Computed values: elastic constant C12 and density of crystals that contain oxygen

The table lists the elastic constant C12 and density of 15 crystals that contain oxygen. All values were calculated with PBE in the unnamed plane-wave code.

```
crystal,C12 (GPa),density (g/cm³)
TiNbO4 (P-42_1m),185.9,4.97
WO3 (P4/nmm),180.8,6.72
GaBO3 (R-3c),148.4,4.79
In2MoO6 (P4_2/mnm),142.5,6.12
AlInO3 (R3m),141.4,5.61
CaBe3O4 (I-42m),118.4,3.05
ZrTiPb2O6 (Fm-3m),103.8,7.98
CaNbO3 (cubic perovskite),90.5,4.62
SrRuO3 (cubic perovskite),90.5,6.31
Bi2SeO2 (I4/mmm),67.7,9.17
Na2TaNbO6 (P4/m),67.7,5.64
Ag4SO (P-43m),54.4,5.97
CaLaBi2O6 (Fm-3m),53.8,6.74
CsScMo2O8 (P-3m1),32.4,3.29
HfGeO4 (I4_1md),26.4,7.66
```

- In density, Bi2SeO2 leads the table with 9.17 g/cm³. CaBe3O4 comes last with 3.05 g/cm³.
- Knowing the density of a crystal in this table says little about its elastic constant C12.
- The density is almost equal for WO3 (6.72 g/cm³) and CaLaBi2O6 (6.74 g/cm³). The elastic constant C12 is not: 180.8 GPa for WO3, 53.8 GPa for CaLaBi2O6.